Formation energy, minimum optical phonon frequency, mean nearest-neighbour distance and maximum zone-centre phonon frequency without LO shift of crystals of space group Cm from calculation

We report the formation energy, minimum optical phonon frequency, mean nearest-neighbour distance and maximum zone-centre phonon frequency without LO shift of 9 crystals of space group Cm. Each value was calculated with SevenNet-l3i5, as implemented in SevenNet 0.13.0.

| crystal | formation energy (eV/atom) | min. optical phonon at Γ (cm⁻¹) | mean nearest-neighbour distance (Å) | max. phonon at Γ, no LO shift (cm⁻¹) |
|---|---|---|---|---|
| Ga4InSb5 | −0.13 | 38.6 | 2.6986 | 181.4 |
| CoNiRu2 | 0.16 | 85.6 | 2.5092 | 275.3 |
| Al2GaSb2As | −0.23 | 50.8 | 2.5797 | 325.0 |
| Fe3Co3Ni4Pd2 | 0.11 | 68.5 | 2.4510 | 327.5 |
| RuTeS | −0.28 | 44.1 | 2.4565 | 346.2 |
| ZrHf3Si8 | −0.59 | 88.3 | 2.5718 | 403.2 |
| La2LuAlO6 | −3.28 | −113.6 | 2.0805 | 592.6 |
| TaNb2CN2 | −0.78 | 141.5 | 2.2354 | 613.4 |
| MgHfO3 | −3.12 | 64.8 | 2.0525 | 662.9 |

Crystals with a higher maximum zone-centre phonon frequency without LO shift tend to have a lower formation energy. CoNiRu2 departs from this trend. Its maximum zone-centre phonon frequency without LO shift is higher than that of Ga4InSb5 (275.3 cm⁻¹ against 181.4 cm⁻¹), yet its formation energy is higher (0.16 eV/atom against −0.13 eV/atom). Of the crystals in the table, CoNiRu2 has the highest formation energy (0.16 eV/atom) and La2LuAlO6 the lowest formation energy (−3.28 eV/atom).

Any negative frequency in the phonon table corresponds to an imaginary mode. Such a mode means that the structure is not stable as given.